**Band gap, mean nearest-neighbour distance and maximum zone-centre phonon frequency without LO shift of crystals that contain chlorine**

Listed below are 11 crystals that contain chlorine together with their band gap, mean nearest-neighbour distance and maximum zone-centre phonon frequency without LO shift. These quantities were computed at the PBEsol level, and VASP was used for all calculations. Measured band gaps are, as a rule, larger than those calculated with PBEsol.

```
crystal,structure,band gap (eV),mean nearest-neighbour distance (Å),"max. phonon at Γ, no LO shift (cm⁻¹)"
CsAgCl2,P4/nmm,2.170,2.757,229
Mg2PCl,R3m,0.167,2.460,395
Cs2NaCl3,P-3m1,4.635,3.179,181
SnPbSbCl,R3m,0.000,3.048,133
CsICl2,R-3m,2.186,2.809,264
Cs2Ge2Br3Cl3,Cm,0.745,2.750,246
Tl2BrCl,R-3m,1.937,3.197,127
Cu2BrCl,Pmc2_1,0.541,2.315,250
RbCl,CsCl type,4.934,3.367,102
Li4PCl,R-3m,0.677,2.434,479
Cs2InCuCl6,P-3m1,1.017,2.743,266
```

Of all entries, RbCl shows the largest mean nearest-neighbour distance (3.367 Å) and Cu2BrCl the smallest (2.315 Å). A tendency for the maximum zone-centre phonon frequency without LO shift to be lower in crystals whose mean nearest-neighbour distance is larger can be seen in the table. A deviation is observed for Mg2PCl compared with Cu2BrCl. Its mean nearest-neighbour distance is larger (2.460 Å against 2.315 Å), but its maximum zone-centre phonon frequency without LO shift (395 cm⁻¹) is higher than that of Cu2BrCl (250 cm⁻¹). Likewise, CsICl2 has a larger mean nearest-neighbour distance than Cs2Ge2Br3Cl3 (2.809 Å and 2.750 Å, respectively), yet the maximum zone-centre phonon frequency without LO shift of CsICl2 is higher (264 cm⁻¹ compared with 246 cm⁻¹).